A table of density, mean nearest-neighbour distance and formation energy for crystals of space group Ama2 that contain oxygen

For this table we took 6 crystals of space group Ama2 that contain oxygen and ran SevenNet-0+D3(BJ) calculations in SevenNet to get their density, mean nearest-neighbour distance and formation energy. The mean atomic mass column came from the formulas, not from the calculations.

| crystal | density (g/cm³) | mean nearest-neighbour distance (Å) | mean atomic mass (u) | formation energy (eV/atom) |
|---|---|---|---|---|
| BaMgS2O7 | 4.05 | 1.724 | 31 | -1.9011 |
| Al2SnO4 | 3.97 | 1.819 | 34 | -2.5583 |
| Al2PbO4 | 5.39 | 1.845 | 46 | -2.5604 |
| BaMgSe2O7 | 4.88 | 1.862 | 39 | -1.6587 |
| BaMgTe2O7 | 5.57 | 2.008 | 48 | -1.9161 |
| La2YNbO7 | 6.04 | 2.134 | 52 | -3.3845 |

Looking down the mean nearest-neighbour distance column, La2YNbO7 came out on top with 2.134 Å, while BaMgS2O7 was at the other end with 1.724 Å. On the whole, mean atomic mass and mean nearest-neighbour distance moved together here. Where the mean atomic mass was higher, the mean nearest-neighbour distance was mostly larger. An exception we marked was Al2PbO4. Its mean atomic mass of 46 u was higher than the 39 u of BaMgSe2O7, but its mean nearest-neighbour distance of 1.845 Å came out smaller than the 1.862 Å of BaMgSe2O7. In the series BaMgS2O7 1.724 Å, BaMgSe2O7 1.862 Å, BaMgTe2O7 2.008 Å, where only one element changed down a group, the mean nearest-neighbour distance went up each time.